## Table of mean nearest-neighbour distance, minimum direct gap and density for crystals that contain hafnium

Using VASP with AM05, I obtained mean nearest-neighbour distance, minimum direct gap and density for 8 crystals that contain hafnium. These are listed in the table. The mean atomic mass is given by the formula and was not part of the calculations.

| crystal | structure | mean nearest-neighbour distance (Å) | mean atomic mass (u) | minimum direct gap (eV) | density (g/cm³) |
|---|---|---|---|---|---|
| HfSiO4 | I4_1/amd | 1.711 | 45 | 5.76 | 7.0 |
| BaSrHf2O6 | P4/mmm | 2.234 | 68 | 3.67 | 8.0 |
| Ba2ZrHfO6 | P4/mmm | 2.251 | 64 | 3.47 | 7.3 |
| ZrHfPb2O6 | R3m | 2.106 | 78 | 3.08 | 9.0 |
| Ba2HfTiO6 | P4/mmm | 2.180 | 60 | 2.35 | 7.3 |
| HfAl2SnO6 | P4/mmm | 1.975 | 45 | 2.18 | 7.4 |
| HfPbSO2 | P4/mmm | 2.315 | 90 | 1.43 | 8.8 |
| HfNiSi | half-Heusler | 2.474 | 88 | 1.08 | 9.4 |

As a rule, the mean atomic mass is higher where the density is higher, though not in every case. An exception is HfAl2SnO6: its density (7.4 g/cm³) is higher than that of Ba2ZrHfO6 (7.3 g/cm³), yet its mean atomic mass (45 u) is lower than that of Ba2ZrHfO6 (64 u). To get the density in g/cm³, I take the mean atomic mass in u, divide it by the volume per atom in Å³ and multiply by 1.6605. The largest value of density in this set, 9.4 g/cm³, is that of HfNiSi. The smallest, 7.0 g/cm³, is that of HfSiO4. Among the entries, 3 crystals contain barium. Their mean density comes to 7.5 g/cm³, while the remaining crystals give 8.3 g/cm³.

The results do not establish that all of these crystals can be made. Some of them are only known on paper.